For 11 crystals of three elements, the bulk modulus and density were calculated with MACE-MPA-0, using MACE 0.3.16, and are listed in the table.

| crystal | structure | bulk modulus (GPa) | density (g/cm³) |
|---|---|---|---|
| Ni8Pd3Pt | C2/m | 194.6 | 10.84 |
| ZrWN2 | P-6 | 249.3 | 10.82 |
| CdIrO3 | Cmcm | 141.6 | 9.98 |
| CeNi4Sn | Cmmm | 127.5 | 8.78 |
| Lu3ScS4 | Pm-3m | 104.3 | 7.53 |
| CrInO3 | R3c | 183.5 | 6.19 |
| Ag4SO | P-43m | 54.1 | 5.89 |
| Ge5Se3S2 | C2/m | 63.8 | 5.08 |
| TiAl10W | P312 | 129.0 | 4.50 |
| K5Sr2Bi3 | I4/mmm | 14.1 | 3.70 |
| Li2ZnO2 | P2_1/c | 71.0 | 3.36 |

Among these crystals, ZrWN2 has the highest bulk modulus (249.3 GPa) and K5Sr2Bi3 the lowest (14.1 GPa). On the whole, the bulk modulus and the density rise together: a higher bulk modulus mostly goes with a higher density.

One exception is CrInO3. Its bulk modulus of 183.5 GPa is higher than the 127.5 GPa of CeNi4Sn, but its density, 6.19 g/cm³, is lower than that of CeNi4Sn, 8.78 g/cm³. Compare CeNi4Sn (bulk modulus 127.5 GPa, density 8.78 g/cm³) with TiAl10W (bulk modulus 129.0 GPa, density 4.50 g/cm³): the first property is nearly equal, the second is not.